## Table of Debye temperature, shear modulus and longitudinal speed of sound for crystals of space group Pmm2 that contain copper

Below you'll find 6 crystals of space group Pmm2 that contain copper with their Debye temperature, shear modulus and longitudinal speed of sound. These are calculated values. The method was PET-OMat-S, run in UPET.

| crystal | elastic Debye temperature (K) | shear modulus (GPa) | longitudinal speed of sound (km/s) |
|---|---|---|---|
| HfTiCuP3 | 269.0 | 27.1 | 4.79 |
| Co3CuAg2Sn2 | 251.7 | 32.7 | 4.03 |
| HfTiCuBi3 | 205.9 | 34.3 | 3.28 |
| HfTiCuAs3 | 285.1 | 40.1 | 4.44 |
| HfTiCuSb3 | 272.0 | 44.2 | 4.15 |
| Co4Ni3Cu5 | 410.0 | 68.0 | 5.45 |

Crystals with a higher Debye temperature mostly have a higher shear modulus as well. It is a tendency, not a strict rule. Compare HfTiCuP3 with HfTiCuBi3. HfTiCuP3 has the higher Debye temperature of the two, 269.0 K against 205.9 K. Its shear modulus is still lower, 27.1 GPa against 34.3 GPa. The shear modulus of Co4Ni3Cu5 is the highest here, 68.0 GPa. The shear modulus of HfTiCuP3 is the lowest, 27.1 GPa. Moving one element down its group, we get HfTiCuP3 27.1 GPa, HfTiCuAs3 40.1 GPa, HfTiCuSb3 44.2 GPa, HfTiCuBi3 34.3 GPa. The shear modulus neither rises nor falls throughout.